## The minimum direct gap and mean nearest-neighbour distance of crystals that contain silicon

The table summarizes rVV10 results from the unnamed code for the minimum direct gap and mean nearest-neighbour distance of 19 crystals that contain silicon. The mean atomic mass in the table requires no calculation, since it follows from the formula.

```
crystal            mean atomic mass (u)  minimum direct gap (eV)  mean nearest-neighbour distance (Å)
SiO2 (P6_3/mmc)                    20.0                    4.987                               1.6148
SiC (zinc blende)                  20.0                    4.691                               1.9027
Al2Si4O11 (P-1)                    20.1                    3.905                               1.6446
Si7GeC8 (P3m1)                     22.8                    3.470                               1.9074
SiGeO4 (I4_1/a)                    27.5                    3.170                               1.6844
SiS2 (Ibam)                        30.7                    2.780                               2.1557
SiPb2N2Cl2 (C2/m)                  77.3                    2.183                               2.2555
SiO2 (fluorite)                    20.0                    1.956                               1.9936
SiS2 (P4_2/nmc)                    30.7                    1.923                               2.1755
SiSe2 (C222_1)                     62.0                    1.712                               2.3203
SiPS3 (Pc)                         31.0                    1.667                               2.1175
SrAlSiH (P3m1)                     35.9                    1.299                               2.1226
CaAlSiH (P3m1)                     24.0                    1.264                               2.0907
BaAlSiH (P3m1)                     48.4                    1.185                               2.1540
AlSiTe3 (P-31m)                    87.6                    1.078                               2.5699
SiSe2 (CdI2 type)                  62.0                    0.993                               2.5105
Si4Sn4Te9S3 (P1)                   91.6                    0.983                               2.4901
SiSeS (P2/m)                       46.4                    0.693                               2.3986
MgSiGe2O5 (P3m1)                   30.8                    0.282                               1.9365
```

The minimum direct gap spans from 0.282 eV for MgSiGe2O5 up to 4.987 eV for SiO2 (P6_3/mmc). In this set the minimum direct gap and the mean atomic mass pull in opposite directions: where the minimum direct gap is larger, the mean atomic mass is mostly lower.

SiPb2N2Cl2 does not fit this tendency: its minimum direct gap is larger than that of MgSiGe2O5 (2.183 eV against 0.282 eV), yet its mean atomic mass is higher (77.3 u against 30.8 u). Moving one element down its group does not shift the minimum direct gap the same way at every step, as the series CaAlSiH 1.264 eV, SrAlSiH 1.299 eV, BaAlSiH 1.185 eV shows. Compare SiSe2 (CdI2 type) (minimum direct gap 0.993 eV, mean atomic mass 62.0 u) with Si4Sn4Te9S3 (minimum direct gap 0.983 eV, mean atomic mass 91.6 u): nearly equal in minimum direct gap, yet clearly apart in mean atomic mass.

These calculations cannot show whether all of the crystals here can be made, and a few of them exist only on paper so far.